This table collects calculated density and maximum zone-centre phonon frequency without LO shift for 14 crystals of space group P4/mmm that contain iodine. The calculations used PET-OMAD-S and were carried out in UPET 0.3.1.

| crystal | density (g/cm³) | max. phonon at Γ, no LO shift (cm⁻¹) |
|---|---|---|
| LuBi2IO4 | 9.119 | 490.0 |
| Cs2YAgI6 | 4.715 | 171.2 |
| K3I2Br | 3.530 | 133.1 |
| Na3I2Br | 3.772 | 171.0 |
| Rb3I2Br | 4.218 | 97.4 |
| CsAgPb2I6 | 5.063 | 135.1 |
| SrLi4Se2I2 | 3.559 | 408.7 |
| CsKPb2I6 | 4.617 | 119.0 |
| Mg2CdPI2Cl | 4.434 | 222.4 |
| Cs3I2Br | 4.714 | 85.6 |
| CsCdIBr2 | 4.969 | 147.7 |
| CsRbIBr | 3.634 | 81.6 |
| CsNaPb2I6 | 4.589 | 121.2 |
| Cs2AgSbI6 | 4.955 | 118.2 |

No consistent trend links the maximum zone-centre phonon frequency without LO shift to the density across these crystals. Across the table, LuBi2IO4 is at the top end of the density range with 9.119 g/cm³, and K3I2Br is at the bottom end with 3.530 g/cm³. The calculations say nothing about whether all of these crystals can be made, and some of them exist only on paper.